Calculated volume per atom and density for crystals of space group Cm

What follows is a table of 8 crystals of space group Cm. The volume per atom and density in it were calculated at the SevenNet-0+D3(BJ) level with SevenNet. Unlike the other columns, the mean atomic mass is simply worked out from the formula.

```
crystal,volume per atom (Å³),density (g/cm³),mean atomic mass (u)
Bi4TeSe5,29.346,7.69,135.8
Hf5Se4S6,22.411,6.92,93.4
AlGa3Sb4,28.906,5.19,90.4
Mo4Se5S3,19.147,6.32,72.9
ZnCd3SeS3,24.535,4.89,72.2
LaSc3Bi2O9,13.467,6.87,55.7
AlGaIn2O6,11.864,5.91,42.2
ScAlGa2O6,10.466,4.88,30.7
```

- There is a general tendency for the mean atomic mass to be higher when the density is higher, but it is a tendency, not a strict rule.
- Compare LaSc3Bi2O9 with AlGa3Sb4. Although LaSc3Bi2O9 has the higher density, 6.87 g/cm³ against 5.19 g/cm³, its mean atomic mass of 55.7 u is lower than that of AlGa3Sb4, 90.4 u.
- AlGa3Sb4 is less dense than LaSc3Bi2O9 despite having heavier atoms. With a volume per atom of 28.906 Å³ against 13.467 Å³, the extra room explains the difference.
- AlGaIn2O6 and ZnCd3SeS3 are also an exception. The density of AlGaIn2O6 (5.91 g/cm³) is higher than that of ZnCd3SeS3 (4.89 g/cm³), and still the mean atomic mass of AlGaIn2O6 (42.2 u) is lower than the 72.2 u of ZnCd3SeS3.
- Why is ZnCd3SeS3 less dense than AlGaIn2O6 when its atoms are heavier? Each atom takes up more space, 24.535 Å³ against 11.864 Å³, and that more than makes up for the extra mass.